For 12 crystals that contain manganese, the net spin moments per atom were calculated with PBE, using SIESTA. The results are given in the following table. Values of the mean atomic mass were taken from the chemical formula and did not come from the calculations.

```
crystal                    mean atomic mass (u)  net moment per atom (μB)
Mn2ZnAg (P4/mmm)                             71                       1.8
MnCo4Pd2Pt (Pmmm)                            87                       1.5
Mn6Zn2BN (P4/mmm)                            49                       1.4
MnFeNi (I4mm)                                56                       1.3
MnCoNi6 (P4/mmm)                             58                       1.2
CaMnSO (Pmmm)                                36                       1.0
MnCoAs (half-Heusler)                        63                       1.0
Mn2Ru3 (Immm)                                83                       0.7
BaMnO3 (cubic perovskite)                    48                       0.6
Mn3S4 (Fd-3m)                                42                       0.4
BaLaMn2Sb4 (I4mm)                           109                       0.0
Na2MnZnAs2 (P-4m2)                           53                       0.0
```

No clear relation between the net spin moment per atom and the mean atomic mass was evident in this table.